Table: maximum shift of a host atom and outward shift of the neighbours for point defects in crystals that contain sulfur

For 10 point defects in crystals that contain sulfur we calculated the maximum shift of a host atom and outward shift of the neighbours with Stillinger-Weber in LAMMPS 22 Jul 2025, and the results are in the table below.

| crystal | crystal structure | defect | max. shift of a host atom (Å) | mean outward shift of neighbours (Å) |
|---|---|---|---|---|
| CdHgSeS | P3m1 | Hg vacancy, cell of 35 atoms | 0.515 | -0.3 |
| CdS | P6_3mc | S vacancy (site 1 of 2), cell of 31 atoms | 0.001 | 0.0 |
| Zn2Hg2SeS3 | P3m1 | Hg vacancy (next to 1 S and 3 Se), cell of 31 atoms | 0.424 | -0.3 |
| Zn4Te2SeS | P-42m | S-on-Se antisite, cell of 32 atoms | 0.077 | -0.1 |
| Cd3Se2S | Cm | Cd vacancy (site 1 of 6), cell of 35 atoms | 0.038 | 0.0 |
| Cd3HgS4 | P3m1 | Hg-on-Cd antisite (site 3 of 3), cell of 32 atoms | 0.007 | 0.0 |
| Cd6TeSe3S2 | Pm | S-on-Se antisite (site 3 of 3), cell of 24 atoms | 0.062 | -0.1 |
| Cd5HgS6 | P3m1 | Hg-on-Cd antisite (site 3 of 5), cell of 36 atoms | 0.007 | 0.0 |
| ZnCdSeS | R3m | Cd vacancy, cell of 27 atoms | 0.458 | -0.3 |
| Zn4CdTeS4 | R3m | Te-on-S antisite (site 4 of 4), cell of 30 atoms | 0.212 | 0.2 |

The Hg vacancy in CdHgSeS comes out with the largest maximum shift of a host atom, at 0.515 Å, while the S vacancy in CdS has the smallest maximum shift of a host atom, at 0.001 Å. There is a rough trend that the outward shift of the neighbours is smaller where the maximum shift of a host atom is larger. The Te-on-S antisite in Zn4CdTeS4 and the S vacancy in CdS go the other way. Although the maximum shift of a host atom of the Te-on-S antisite in Zn4CdTeS4 (0.212 Å) is larger than that of the S vacancy in CdS (0.001 Å), the outward shift of the neighbours of the Te-on-S antisite in Zn4CdTeS4 (0.2 Å) is larger than that of the S vacancy in CdS (0.0 Å). Crystals that contain selenium (6 of them) have a mean maximum shift of a host atom of 0.262 Å, compared with 0.057 Å for the others.